Computed electron–phonon coupling constant and basal-plane phonon-limited resistivity at 300 K across crystals of space group I4/mmm

We report the electron–phonon coupling constant and basal-plane phonon-limited resistivity at 300 K of 12 crystals of space group I4/mmm, calculated at the PBEsol level with the unnamed code.

<table>
<tr><th>crystal</th><th>electron–phonon coupling λ</th><th>basal-plane phonon-limited resistivity at 300 K (μΩ cm)</th></tr>
<tr><td>MgZr3</td><td>0.3</td><td>49.07</td></tr>
<tr><td>BaRh2As2</td><td>0.5</td><td>35.21</td></tr>
<tr><td>Zr2TiN3</td><td>1.0</td><td>23.86</td></tr>
<tr><td>CaNi2Ge2</td><td>0.4</td><td>18.68</td></tr>
<tr><td>YOs2Si2</td><td>0.3</td><td>18.32</td></tr>
<tr><td>CaCo2Ge2</td><td>0.2</td><td>17.68</td></tr>
<tr><td>VNi3</td><td>0.2</td><td>14.12</td></tr>
<tr><td>CaAg2Ge2</td><td>0.3</td><td>13.53</td></tr>
<tr><td>CuPt2</td><td>0.4</td><td>9.55</td></tr>
<tr><td>NbNi3</td><td>0.2</td><td>9.07</td></tr>
<tr><td>TaNi3</td><td>0.2</td><td>8.39</td></tr>
<tr><td>Al3Ru2</td><td>0.2</td><td>6.72</td></tr>
</table>

In general, basal-plane phonon-limited resistivity at 300 K and electron–phonon coupling constant rise together in this set. An exception is CaCo2Ge2, whose basal-plane phonon-limited resistivity at 300 K of 17.68 μΩ cm exceeds that of CuPt2 (9.55 μΩ cm), yet whose electron–phonon coupling constant (0.2) is smaller than that of CuPt2 (0.4). An additional deviation involves MgZr3 and CaNi2Ge2. Despite a higher basal-plane phonon-limited resistivity at 300 K of 49.07 μΩ cm against 18.68 μΩ cm for CaNi2Ge2, MgZr3 has an electron–phonon coupling constant of 0.3, which is smaller than the value of 0.4 for CaNi2Ge2.